### Table of maximum atomic spin moment, degree of spin polarisation near the Fermi level and density of states near the Fermi level for crystals of three elements

We calculated the maximum atomic spin moment, degree of spin polarisation near the Fermi level and density of states near the Fermi level of 9 crystals of three elements with PBEsol. The calculations were run in FLEUR MaX-R8.1. The results are in the table. Before these calculations, the structures had been relaxed with a different method, PBE. The mean atomic mass follows from the formula alone. It is not a result of the calculations.

<table>
<tr><th>crystal</th><th>structure</th><th>mean atomic mass (u)</th><th>max. spin moment of an atom (μB)</th><th>degree of spin polarisation (%)</th><th>DOS within 0.2 eV of the Fermi level (states/eV per atom)</th></tr>
<tr><td>CrBrCl</td><td>P4/nmm</td><td>56</td><td>3.8</td><td>100.00</td><td>1.39</td></tr>
<tr><td>Nd2SeO2</td><td>P-3m1</td><td>80</td><td>3.0</td><td>100.00</td><td>4.94</td></tr>
<tr><td>MnFe3Co2</td><td>P-3m1</td><td>57</td><td>2.7</td><td>34.16</td><td>0.95</td></tr>
<tr><td>MnFe6Co</td><td>P4/mmm</td><td>56</td><td>2.3</td><td>29.56</td><td>0.92</td></tr>
<tr><td>FeCuP</td><td>P-62m</td><td>50</td><td>1.9</td><td>2.65</td><td>0.54</td></tr>
<tr><td>FeCoB2</td><td>P2_1/m</td><td>34</td><td>1.1</td><td>66.43</td><td>0.67</td></tr>
<tr><td>Co3NiB2</td><td>Fmm2</td><td>43</td><td>0.9</td><td>52.54</td><td>1.21</td></tr>
<tr><td>TiVO4</td><td>Cmmm</td><td>27</td><td>0.8</td><td>98.86</td><td>0.48</td></tr>
<tr><td>Sr2RhO4</td><td>I4/mmm</td><td>49</td><td>0.6</td><td>39.50</td><td>0.46</td></tr>
</table>

There is a trend in the table. Crystals with a higher mean atomic mass tend to have a larger maximum atomic spin moment. Sr2RhO4 does not fit the trend when compared with FeCoB2. It has the higher mean atomic mass of the two (49 u and 34 u). However, its maximum atomic spin moment is smaller (0.6 μB and 1.1 μB).